## Survey of density of states near the Fermi level and Fermi velocity across crystals that contain silver

The following 7 crystals that contain silver were calculated with WC. The program was SIESTA. The table shows their density of states near the Fermi level and Fermi velocity. The geometries were not relaxed with the same method. They had been relaxed with PBE in advance. Unlike the other columns, the mean atomic mass requires no calculation. The formula determines it.

```
crystal   structure  mean atomic mass (u)  DOS within 0.2 eV of the Fermi level (states/eV per atom)  mean Fermi velocity (×10⁵ m/s)
NiAgO2         R-3m                    50                                                      0.548                             2.4
CoAg2Ru     Heusler                    94                                                      1.173                             2.7
AlCoAg         P3m1                    65                                                      0.792                             3.0
CoAg           R-3m                    83                                                      1.084                             3.3
AgSnTeSe        R3m                   108                                                      0.308                             7.8
AlCuAg         I4mm                    66                                                      0.232                            10.9
InAg        WC type                   111                                                      0.305                            11.3
```

Among these crystals, the Fermi velocity of InAg is highest, namely 11.3 ×10⁵ m/s. That of NiAgO2 is lowest, namely 2.4 ×10⁵ m/s. An inverse trend is visible. Crystals with a higher Fermi velocity mostly show a lower density of states near the Fermi level.

Compare CoAg and NiAgO2. The Fermi velocity of CoAg is higher, at 3.3 ×10⁵ m/s against 2.4 ×10⁵ m/s. Yet its density of states near the Fermi level is higher: 1.084 states/eV per atom against 0.548 states/eV per atom. On average, the Fermi velocity is 3.0 ×10⁵ m/s for the 3 crystals that contain cobalt, and 8.1 ×10⁵ m/s for the rest.